# Table of crystals of the Cu3Au type with density of states near the Fermi level and elastic constant C12

Here are 12 crystals of the Cu3Au type with their density of states near the Fermi level and elastic constant C12. These values come from LDA calculations run in SIESTA.

```
crystal,DOS within 0.2 eV of the Fermi level (states/eV per atom),C12 (GPa)
PdIr3,1.5,283.99
NiPt3,1.6,247.65
TaFe3,1.1,244.60
AgMo3,0.6,230.90
NiPd3,1.8,203.10
ZnAu3,0.3,170.72
Fe3Sn,0.9,170.04
Ni3Sn,0.7,169.42
MgAu3,0.3,133.34
TaZn3,0.3,126.41
NbZn3,0.3,115.88
HfZn3,0.6,113.62
```

The elastic constant C12 ranges from 113.62 GPa for HfZn3 up to 283.99 GPa for PdIr3. There is a general tendency for the density of states near the Fermi level to be higher when the elastic constant C12 is higher, but it is a tendency, not a strict rule.

ZnAu3 and HfZn3 go against the trend. The elastic constant C12 is higher for ZnAu3 (170.72 GPa versus 113.62 GPa), but the density of states near the Fermi level of ZnAu3 (0.3 states/eV per atom) is lower than that of HfZn3 (0.6 states/eV per atom). AgMo3 and Fe3Sn are also an exception. The elastic constant C12 of AgMo3 (230.90 GPa) is higher than that of Fe3Sn (170.04 GPa), and still the density of states near the Fermi level of AgMo3 (0.6 states/eV per atom) is lower than the 0.9 states/eV per atom of Fe3Sn.